Below are 7 crystals that contain tin. Their electron mean free path at 300 K, shear modulus, phonon-limited resistivity at 300 K and elastic constant C12 come from calculations with PBEsol in the unnamed code.

```
crystal             electron mean free path at 300 K (nm)  shear modulus (GPa)  resistivity from phonons at 300 K (μΩ cm)  C12 (GPa)
Pt7Sn (Fm-3m)                                        3.98                59.27                                         23      224.5
Ti4InSnC2 (P-6m2)                                   11.30               104.78                                         17       80.2
InNi6Sn (P-6m2)                                     14.84                71.07                                         17      138.1
In2Ni2SnSb (P-4m2)                                  11.27                36.47                                         14       80.6
AuSn (NiAs type)                                    10.44                23.41                                         11       83.0
In2Ni3Sn (P-6m2)                                    13.46                58.84                                         10      102.0
InCu2Sn (P-6m2)                                     16.45                33.57                                          6       86.7
```

In the table, the elastic constant C12 ranges from 80.2 GPa for Ti4InSnC2 to 224.5 GPa for Pt7Sn. So Pt7Sn has the highest elastic constant C12 and Ti4InSnC2 the lowest elastic constant C12. For these crystals, the phonon-limited resistivity at 300 K does not follow the elastic constant C12 in any clear way.